Here I report calculated volume per atom, band gap, formation energy and density for 9 crystals that contain chlorine. All values come from optB88-vdW calculations carried out in VASP 6.6.1.

```
crystal   structure  volume per atom (Å³)  band gap (eV)  formation energy (eV/atom)  density (g/cm³)
Cs2BrCl      P4/mmm                36.951          4.716                      -2.182             4.28
Rb2BrCl      P4/mmm                32.104          4.403                      -2.124             3.70
K2BrCl       P4/mmm                28.629          4.400                      -2.097             2.81
Tl2BrCl      P4/mmm                30.054          1.901                      -1.127             7.24
InAgBrCl       Amm2                27.638          1.103                      -0.744             5.08
InCuBrCl       Amm2                25.553          0.451                      -0.664             4.77
NbSbCl         P3m1                22.758          0.000                      -0.600             6.08
InAuBrCl       Amm2                25.519          0.000                      -0.595             6.95
NbBiCl         P3m1                23.807          0.000                      -0.531             7.84
```

In terms of density, NbBiCl (7.84 g/cm³) and K2BrCl (2.81 g/cm³) mark the two ends of the set. A higher formation energy mostly goes along with a higher density in this set. Compare K2BrCl and Cs2BrCl. The formation energy of K2BrCl is higher (-2.097 eV/atom against -2.182 eV/atom), but its density is lower (2.81 g/cm³ against 4.28 g/cm³), contrary to the tendency. The density increases monotonically in the series InCuBrCl 4.77 g/cm³, InAgBrCl 5.08 g/cm³, InAuBrCl 6.95 g/cm³.